**Calculated Poisson's ratio and elastic constant C33 for crystals that contain tin**

The table below lists the Poisson's ratio and elastic constant C33 of 9 crystals that contain tin. All values were calculated with rev-vdW-DF2 in VASP.

| crystal | Poisson's ratio | C33 (GPa) |
|---|---|---|
| SnPbCl4 (R-3m) | 0.32 | 16.12 |
| SnPb3O6 (R3) | 0.30 | 36.31 |
| Ge3SnO6 (R3) | 0.27 | 22.87 |
| AlSnPS (P3m1) | 0.24 | 29.41 |
| SnPbBr6 (P312) | 0.37 | 16.89 |
| Sn2TeSe (P4/mmm) | 0.25 | 127.70 |
| SnPbO2 (P4/nmm) | 0.27 | 23.88 |
| SnBr2 (CdI2 type) | 0.30 | 18.91 |
| SnSe2 (R-3m) | 0.27 | 22.63 |

Among these crystals, the elastic constant C33 is highest for Sn2TeSe, where it reaches 127.70 GPa. It is lowest for SnPbCl4, at 16.12 GPa. Comparing any two crystals in the table, the one with the higher elastic constant C33 will usually have the lower Poisson's ratio. This is a general pattern rather than a rule without exceptions. SnPb3O6 does not follow this pattern. Its elastic constant C33 of 36.31 GPa is higher than the 22.87 GPa of Ge3SnO6, yet its Poisson's ratio, 0.30, is higher than that of Ge3SnO6 (0.27).